## Table of lattice parameter a, bulk modulus, minimum optical phonon frequency and longitudinal speed of sound for crystals of space group Pa-3 that contain arsenic

VASP was used with PBEsol for all entries. The table holds lattice parameter a, bulk modulus, minimum optical phonon frequency and longitudinal speed of sound. It covers 6 crystals of space group Pa-3 that contain arsenic.

| crystal | a (Å) | bulk modulus (GPa) | min. optical phonon at Γ (cm⁻¹) | longitudinal speed of sound (km/s) |
|---|---|---|---|---|
| AlAs | 6.946 | 71.66 | 81 | 5.64 |
| NiAs2 | 5.711 | 133.71 | 103 | 5.41 |
| PtAs2 | 5.983 | 156.58 | 101 | 5.11 |
| PdAs2 | 5.987 | 129.34 | 91 | 5.06 |
| GaAs | 6.929 | 68.13 | 62 | 4.69 |
| InAs | 7.428 | 55.06 | 41 | 3.84 |

There is a trend here. Where the longitudinal speed of sound is higher, the minimum optical phonon frequency is mostly higher as well. AlAs and PtAs2 break this trend. AlAs has the higher longitudinal speed of sound of the two, 5.64 km/s against 5.11 km/s. Yet its minimum optical phonon frequency is lower: 81 cm⁻¹ against 101 cm⁻¹. Consider AlAs 5.64 km/s, GaAs 4.69 km/s, InAs 3.84 km/s. One element is replaced by the next in its group. The longitudinal speed of sound goes down each time.